Calculated effective electron mass and minimum direct gap for crystals that contain sulfur

6 crystals that contain sulfur were calculated with PBE+D4 in CP2K. The table gives their effective electron mass and minimum direct gap. Geometry relaxation was done separately, with PBE+D3(BJ). Mean atomic mass needs no calculation. The formula fixes it.

| crystal | mean atomic mass (u) | electron mass (mₑ) | minimum direct gap (eV) |
|---|---|---|---|
| Sb2SeSI2 (Pmn2_1) | 101.4 | 0.31 | 1.47 |
| As4Se3S3 (Cm) | 63.3 | 0.17 | 0.87 |
| Ga3InSe2S2 (P3m1) | 68.3 | 0.14 | 0.93 |
| GaInSeS (R3m) | 73.9 | 0.13 | 0.56 |
| GaIn3Se3S (P3m1) | 85.4 | 0.09 | 0.46 |
| In3Se2S (Cm) | 89.1 | 0.08 | 0.42 |

Crystals with a larger effective electron mass mostly have a larger minimum direct gap as well. Compare As4Se3S3 with Ga3InSe2S2: effective electron mass 0.17 mₑ and 0.14 mₑ, minimum direct gap 0.87 eV and 0.93 eV. Here the larger effective electron mass comes with the smaller minimum direct gap. Of all entries, Sb2SeSI2 reaches the largest effective electron mass (0.31 mₑ), while In3Se2S has the smallest (0.08 mₑ).